In the table, calculated values of the maximum atomic spin moment and maximum gap near the Fermi level are given for 12 point defects in crystals that contain oxygen. The calculations were performed with GPAW 26.7.0 at the PBE level.

```
crystal     crystal structure                                                                 defect  max. spin moment of an atom (μB)  max. gap near the Fermi level (eV)
WTeO6                     R-3    W vacancy, +1% biaxial strain in the (0001) plane, cell of 31 atoms                             0.522                                0.35
In2O3                    Ia-3                             In vacancy (site 2 of 2), cell of 39 atoms                             0.190                                1.04
Si3GeO8                  P2/m                                                                12.5% N                             0.304                                1.70
Na2TaNbO6                  C2                                                               16.7% Hg                             0.330                                1.96
CaMn2O4                  Fddd                                             Ni-doped, cell of 28 atoms                             3.453                                0.52
BaTiO3                   P4mm  Ti vacancy, −2.4% biaxial strain in the (001) plane, cell of 29 atoms                             0.346                                2.27
Hf2TiVO8                   Pm                              O vacancy (site 6 of 8), cell of 23 atoms                             1.152                                2.12
ZrHf2MoO8                Amm2                              O vacancy (site 4 of 6), cell of 23 atoms                             2.413                                1.42
Zn2Al3GaO8               R-3m                                             Cu-doped, cell of 28 atoms                             0.602                                2.31
BaPbS2O8               Pmc2_1                              S vacancy (site 2 of 2), cell of 23 atoms                             0.598                                1.92
Li6MoGeO8                  P2                                                                6.25% F                             0.714                                1.43
MgSiO3                   C2/m                                             Cu-doped, cell of 30 atoms                             0.600                                2.30
```

- No systematic dependence of the maximum atomic spin moment on the maximum gap near the Fermi level can be discerned from these data.
- For the O vacancy in ZrHf2MoO8 and Li6MoGeO8 with 6.25% F, the maximum gap near the Fermi level is nearly identical (1.42 eV and 1.43 eV), but the maximum atomic spin moment differs markedly (2.413 μB and 0.714 μB).
- The largest maximum atomic spin moment in the table is found for Ni-doped CaMn2O4 (3.453 μB), and the smallest for the In vacancy in In2O3 (0.190 μB).